Table of formation energy and mean nearest-neighbour distance for crystals of space group Pmc2_1

I ran MACE-MPA-0 calculations in MACE for 8 crystals of space group Pmc2_1. The table gives their formation energy and mean nearest-neighbour distance. The mean atomic mass is simply taken from the composition.

\begin{tabular}{lrrr}
\hline
crystal & formation energy (eV/atom) & mean nearest-neighbour distance (Å) & mean atomic mass (u) \\
\hline
AlGaBi2 & 0.0382 & 2.7709 & 128.67 \\
NiPdGe2 & -0.3695 & 2.4284 & 77.59 \\
NiIrSiGe & -0.4175 & 2.3670 & 87.91 \\
FeCo2WP2 & -0.4929 & 2.2293 & 69.92 \\
CoNiSi2 & -0.5347 & 2.2819 & 43.45 \\
HfTiSi2 & -0.7731 & 2.5122 & 70.63 \\
AlBN2 & -1.0970 & 1.6621 & 16.45 \\
HgGeH2O4 & -1.1383 & 1.4408 & 42.40 \\
\hline
\end{tabular}

For mean nearest-neighbour distance, AlGaBi2 is at the top with 2.7709 Å. HgGeH2O4 is at the bottom with 1.4408 Å. Crystals with a larger mean nearest-neighbour distance mostly have a higher mean atomic mass as well. It is a tendency, not a strict rule. HfTiSi2 and NiIrSiGe go against this. HfTiSi2 has the larger mean nearest-neighbour distance, 2.5122 Å against 2.3670 Å. Yet its mean atomic mass is lower, 70.63 u against 87.91 u.